**Crystals that contain tantalum: calculated longitudinal speed of sound and shear modulus**

I ran PET-OMAD-S calculations in UPET 0.3.1 for 19 crystals that contain tantalum and collected their longitudinal speed of sound and shear modulus in the table below.

| crystal | structure | longitudinal speed of sound (km/s) | shear modulus (GPa) |
|---|---|---|---|
| Cs3TaO8 | I-42m | 2.904 | 11.1 |
| Ta10NbV | C2/m | 3.658 | 27.1 |
| HfTaSi | Ima2 | 4.750 | 94.2 |
| TaNbSiGe | Pmm2 | 5.003 | 55.2 |
| TaNbMo2As8 | P1 | 5.311 | 79.5 |
| Ta4Nb2AsPC4 | Cm | 5.411 | 72.3 |
| Ta2Al5Ag | P4/mmm | 5.443 | 73.0 |
| HfTaC2 | P-6m2 | 5.840 | 155.9 |
| Ta2Nb4N3 | C2/m | 5.984 | 109.7 |
| HfTa2NbC4 | Pmm2 | 6.232 | 156.6 |
| Ta2NbC3 | C2/m | 6.338 | 149.7 |
| Ta4NbWC2N4 | Imm2 | 6.363 | 172.9 |
| Ta3Nb3P2N4 | P1 | 6.414 | 130.4 |
| Ta2NbCN2 | Pm | 6.448 | 159.4 |
| Ta2NbN3 | Imm2 | 6.666 | 197.8 |
| TaNbW2C2N2 | Pmm2 | 6.758 | 217.3 |
| Ta3Mo3C5N | P2 | 6.851 | 185.9 |
| TaNbN2 | C2 | 6.910 | 192.1 |
| TaSi3C4 | Cm | 7.686 | 115.5 |

The longitudinal speed of sound ranges from 2.904 km/s for Cs3TaO8 to 7.686 km/s for TaSi3C4. In general, a higher shear modulus goes with a higher longitudinal speed of sound in this set, with some exceptions. One exception is Ta4NbWC2N4: its shear modulus is higher than that of TaSi3C4 (172.9 GPa against 115.5 GPa), yet its longitudinal speed of sound is lower (6.363 km/s against 7.686 km/s). The 8 crystals that contain nitrogen have a mean longitudinal speed of sound of 6.549 km/s. For the others the mean is 5.325 km/s.